The table below lists the band gap and longitudinal speed of sound of 15 crystals of three elements. All values were calculated with PBEsol in GPAW.

| crystal | structure | band gap (eV) | longitudinal speed of sound (km/s) |
|---|---|---|---|
| CsGaS2 | C2/c | 3.096 | 2.69 |
| LuTaO4 | Cmmm | 2.662 | 5.85 |
| Ca4Se3S | Pm-3m | 1.967 | 5.33 |
| LuBSe3 | R-3c | 1.549 | 3.96 |
| KIrS2 | P-3m1 | 1.204 | 4.65 |
| Cd6SeS5 | P31m | 0.964 | 4.06 |
| ZrPdSn | half-Heusler | 0.497 | 5.07 |
| Si7Ge8Sn | P-4m2 | 0.205 | 5.93 |
| CaAuSb | half-Heusler | 0.000 | 3.70 |
| Y3PbC | Pm-3m | 0.000 | 4.92 |
| GaAgSe2 | P-4m2 | 0.000 | 3.88 |
| ZnSn3Te4 | Pm-3m | 0.000 | 3.58 |
| ScAlAs2 | P4/mmm | 0.000 | 5.55 |
| BaPd2P2 | I4/mmm | 0.000 | 4.87 |
| VAlFe2 | Heusler | 0.000 | 7.90 |

The highest longitudinal speed of sound in the table was found for VAlFe2 (7.90 km/s), the lowest for CsGaS2 (2.69 km/s). For these crystals, the band gap was not a useful guide to the longitudinal speed of sound, as the two showed no clear relation. With PBEsol, computed band gaps typically fall below the measured values.